## A table of mean nearest-neighbour distance, lattice parameter c and density for crystals of space group I-42d

For 8 crystals of space group I-42d, we calculate the mean nearest-neighbour distance, lattice parameter c and density with PBE+D3, running the calculations in GPAW, and collect the results in the table below.

| crystal | mean nearest-neighbour distance (Å) | c (Å) | density (g/cm³) |
|---|---|---|---|
| InCuTe2 | 2.632 | 12.465 | 6.02 |
| AlCuTe2 | 2.588 | 11.985 | 5.28 |
| ZnSnAs2 | 2.507 | 11.801 | 5.46 |
| InCuSe2 | 2.466 | 11.666 | 5.72 |
| ZnGeAs2 | 2.453 | 11.258 | 5.25 |
| SnS2 | 2.424 | 10.346 | 3.69 |
| ZnSiAs2 | 2.395 | 10.965 | 4.67 |
| SiS2 | 2.152 | 8.812 | 2.31 |

Where the lattice parameter c is larger, the mean nearest-neighbour distance tends to be larger too. Compare ZnSiAs2 with SnS2. The lattice parameter c is larger for ZnSiAs2, 10.965 Å against 10.346 Å, and still the mean nearest-neighbour distance of ZnSiAs2 is smaller: 2.395 Å against 2.424 Å. The lattice parameter c ranges from 8.812 Å for SiS2 up to 12.465 Å for InCuTe2. Swapping one element for its heavier neighbour in the same group raises the lattice parameter c each time: ZnSiAs2 10.965 Å, ZnGeAs2 11.258 Å, ZnSnAs2 11.801 Å. The 3 crystals that contain copper have a mean lattice parameter c of 12.039 Å, while the others average 10.636 Å.